Density of states near the Fermi level and outward shift of the neighbours of copper vacancies in crystals that contain copper

For 9 copper vacancies in crystals that contain copper, we calculated the density of states near the Fermi level and outward shift of the neighbours with PBEsol in the unnamed plane-wave code, and the results are gathered in the table below.

```
crystal	crystal structure	defect	DOS within 0.4 eV of the Fermi level (states/eV per atom)	mean outward shift of neighbours (Å)
ThCu2H2	P6/mmm	Cu vacancy, cell of 29 atoms	0.45	0.233
TiCu	P4/mmm	Cu vacancy, cell of 31 atoms	1.19	-0.009
Cu3Sn	P6_3/mmc	Cu vacancy, cell of 23 atoms	0.28	-0.022
GaCu6Sn	P-6m2	Cu vacancy (site 2 of 2), cell of 23 atoms	0.32	-0.017
ZnCu7	P2/m	Cu vacancy (site 4 of 5), cell of 31 atoms	0.31	-0.025
Al3Cu2	C2/m	Cu vacancy, cell of 34 atoms	0.34	-0.018
ZnCu	R-3m	Cu vacancy, cell of 31 atoms	0.28	-0.019
ThCu2Si2	I4/mmm	Cu vacancy, cell of 24 atoms	0.31	-0.093
Al4Cu9	P-43m	Cu vacancy (site 4 of 6), cell of 51 atoms	0.21	-0.069
```

The largest outward shift of the neighbours in the table belongs to the Cu vacancy in ThCu2H2 (0.233 Å). The smallest outward shift of the neighbours belongs to the Cu vacancy in ThCu2Si2 (−0.093 Å). Crystals with a higher density of states near the Fermi level mostly have a larger outward shift of the neighbours as well, although this is a tendency rather than a strict rule. Not every pair follows this. Although the Cu vacancy in ZnCu7 has a higher density of states near the Fermi level than the Cu vacancy in ZnCu (0.31 states/eV per atom against 0.28 states/eV per atom), its outward shift of the neighbours is smaller (−0.025 Å against −0.019 Å). A similar case involves the Cu vacancy in ThCu2Si2 and the Cu vacancy in Cu3Sn. Comparing the two, the Cu vacancy in ThCu2Si2 has the higher density of states near the Fermi level at 0.31 states/eV per atom, whereas the Cu vacancy in Cu3Sn has 0.28 states/eV per atom. Even so, the outward shift of the neighbours of the Cu vacancy in ThCu2Si2 is smaller than that of the Cu vacancy in Cu3Sn, −0.093 Å against −0.022 Å.